**Calculated elastic constant C33, transverse speed of sound and volume per atom for crystals of space group P4/nmm**

The table below covers 7 crystals of space group P4/nmm and gives the elastic constant C33, transverse speed of sound and volume per atom of each. HSE06 calculations in the unnamed plane-wave code supply every value.

```
crystal	C33 (GPa)	transverse speed of sound (km/s)	volume per atom (Å³)
TaCrN	539.6	4.1	10.9
TaNbN	424.2	3.1	13.0
ZrTiCu	219.3	2.8	17.5
ZrCoGe2	204.1	3.5	15.8
ScHfSn	189.6	2.2	23.4
ZrNiGe2	186.9	3.0	16.1
ZrTiAg	186.7	2.6	19.2
```

The data show a tendency for the transverse speed of sound to fall as the volume per atom rises, so crystals with a larger volume per atom mostly show a lower transverse speed of sound. Compare ZrCoGe2 with TaNbN: ZrCoGe2 has a larger volume per atom (15.8 Å³ against 13.0 Å³), and still its transverse speed of sound is higher (3.5 km/s against 3.1 km/s). The transverse speed of sound ranges from 2.2 km/s for ScHfSn to 4.1 km/s for TaCrN.